Table of elastic constant C33, bulk modulus, lattice parameter c and volume per atom for crystals of space group P4/nmm that contain tellurium

For 9 crystals of space group P4/nmm that contain tellurium, the table gives the elastic constant C33, bulk modulus, lattice parameter c and volume per atom as calculated with PBEsol. The calculations were run in VASP.

```
crystal  C33 (GPa)  bulk modulus (GPa)  c (Å)  volume per atom (Å³)
HfGeTe         169               105.7  8.405                  20.7
AgBiTeO         97                76.0  9.953                  20.5
LaTeF           99                75.9  7.524                  22.7
ZrSiTe          59                74.0  9.164                  20.8
HfSiTe          35                55.6  9.473                  20.9
BaAgTeF         51                48.9  9.466                  23.8
BaLiTeF         44                38.7  9.583                  23.8
KLiTe           32                21.2  7.650                  29.1
KNaTe           30                17.9  8.263                  34.2
```

- The highest bulk modulus in the table belongs to HfGeTe (105.7 GPa), and the lowest to KNaTe (17.9 GPa).
- As a general tendency, the elastic constant C33 and the bulk modulus rise together: crystals whose elastic constant C33 is higher usually have a higher bulk modulus.
- One exception is LaTeF compared with AgBiTeO: its elastic constant C33 is higher, 99 GPa against 97 GPa, but its bulk modulus of 75.9 GPa is lower than the 76.0 GPa of AgBiTeO.